### Density and volume per atom across a set of crystals that contain sulfur

Calculated values of density and volume per atom for 20 crystals that contain sulfur are collected in the table. The calculations used CHGNet 0.3.0+D3(BJ) in the chgnet package. The mean atomic mass is not a result of the calculations but follows directly from the formula.

```
crystal           density (g/cm³)  volume per atom (Å³)  mean atomic mass (u)
Hf2Se3S (P-3m1)             7.481                23.158                 104.3
HgS (wurtzite)              7.412                26.060                 116.3
Zn2SeS (R3m)                4.764                21.068                  60.4
WSeS (P-6m2)                8.664                18.837                  98.3
W3MoSe6S2 (P3m1)            8.479                19.346                  98.8
Cd2SeS (P3m1)               5.174                26.947                  84.0
Bi2S3 (R-3m)                6.787                25.160                 102.8
SnS2 (CdI2 type)            4.493                22.524                  60.9
WMoSe2S2 (P-6m2)            7.429                18.697                  83.6
AlCuS2 (Pmn2_1)             3.570                17.984                  38.7
SnS2 (P6_3mc)               4.502                22.480                  60.9
Al2SeS (P-3m1)              3.149                21.753                  41.2
Zn8Te3Se3S2 (Pm)            5.276                23.739                  75.4
W2Mo2Se7S (Cm)              8.103                19.544                  95.4
W3MoS8 (P-6m2)              7.070                17.692                  75.3
Zr2PtSnS8 (C2/m)            5.011                20.785                  62.7
SnSeS (C2/m)                5.405                23.526                  76.6
SnSeS (P6_3mc)              5.410                23.506                  76.6
MoS2 (R3m)                  5.077                17.450                  53.4
TiSn2S6 (P-3m1)             4.199                20.986                  53.1
```

WSeS shows the highest density here (8.664 g/cm³), Al2SeS the lowest (3.149 g/cm³). On the whole, the crystals with a higher mean atomic mass are also those with a higher density, with some exceptions. Cd2SeS runs against this: its mean atomic mass is higher than that of W3MoS8 (84.0 u against 75.3 u), yet its density, 5.174 g/cm³, is lower than the 7.070 g/cm³ of W3MoS8. Density equals mean atomic mass divided by volume per atom. The atoms of Cd2SeS are heavier, but each takes up 26.947 Å³ against 17.692 Å³ in W3MoS8, which makes Cd2SeS the less dense of the two. The mean atomic mass hardly separates Cd2SeS (84.0 u) from WMoSe2S2 (83.6 u). Their density, however, does: 5.174 g/cm³ for Cd2SeS and 7.429 g/cm³ for WMoSe2S2.